### Calculated density of states near the Fermi level and Fermi velocity of crystals that contain niobium

Here are the density of states near the Fermi level and Fermi velocity I calculated for 8 crystals that contain niobium, using WC as implemented in GPAW. I should add that the structures used here had already been relaxed with r2SCAN. The mean atomic mass in the table is not a result of the calculations but follows directly from the formula.

```
crystal,DOS within 0.2 eV of the Fermi level (states/eV per atom),mean atomic mass (u),mean Fermi velocity (×10⁵ m/s)
NbW3 (Cmmm),0.40,161,7.3
TiNbCu2 (P4mm),0.54,67,3.5
NbAlCo2 (Heusler),0.32,59,3.3
HfNbN2 (Pmm2),0.55,75,3.3
NbCo2Ag (Heusler),0.46,80,3.3
TiNbN2 (Pmm2),0.62,42,2.8
NbCo2Pt (Heusler),1.51,101,2.0
NbCo2Ir (Heusler),2.22,101,1.7
```

No crystal in the table has a density of states near the Fermi level above that of NbCo2Ir, which is 2.22 states/eV per atom, or below that of NbAlCo2, which is 0.32 states/eV per atom. The Fermi velocity and the density of states near the Fermi level broadly run against each other here, so that a higher Fermi velocity usually comes with a lower density of states near the Fermi level. Not every pair fits, though. TiNbCu2 has a Fermi velocity of 3.5 ×10⁵ m/s and NbAlCo2 one of 3.3 ×10⁵ m/s, so TiNbCu2 is the one with the higher Fermi velocity, and still its density of states near the Fermi level of 0.54 states/eV per atom is higher than the 0.32 states/eV per atom of NbAlCo2. The 4 crystals that contain cobalt have a mean density of states near the Fermi level of 1.13 states/eV per atom, while the others average 0.53 states/eV per atom.